Calculated electron affinity and band gap of films that contain sulfur

The table below collects the electron affinity and band gap of 10 films that contain sulfur, all of them calculated with rev-vdW-DF2 in CP2K 2026.2. Before these calculations were made, the structures had been relaxed with a different method, PBE.

```
crystal          crystal structure    film  electron affinity (eV)  band gap (eV)
ReMoTe2S2(110)                Imm2  10.2 Å                    4.53           0.20
Cd3TeS2(11-20)               P-3m1   8.0 Å                    4.87           0.29
TaAgS3(110)                   Cmcm   6.6 Å                    5.13           0.41
Ge3TeSeS(010)                   Cm  10.0 Å                    4.43           0.74
ScInS3(10-10)             P6_3/mmc  10.8 Å                    5.08           0.86
TlBiSeS(100)                  C2/m   7.5 Å                    3.62           0.90
ZnHgS2(11-20)                 P3m1   6.0 Å                    4.46           1.69
Na3AsS4(001)               P-42_1c  10.8 Å                    4.39           1.71
AgGaS2(110)                  I-42d   6.1 Å                    4.37           1.82
Zn3Cd2S5(11-20)                R3m   4.0 Å                    3.91           2.38
```

Comparing the electron affinity with the band gap, one finds that a larger electron affinity goes with a smaller band gap in most of the table. The tendency does not hold everywhere. Compared with ReMoTe2S2(110), TaAgS3(110) has the larger electron affinity (5.13 eV against 4.53 eV) but a band gap that is larger, 0.41 eV against 0.20 eV. With respect to electron affinity, Ge3TeSeS(010) and AgGaS2(110) are almost alike, at 4.43 eV and 4.37 eV, yet the band gap is 0.74 eV for the one and 1.82 eV for the other.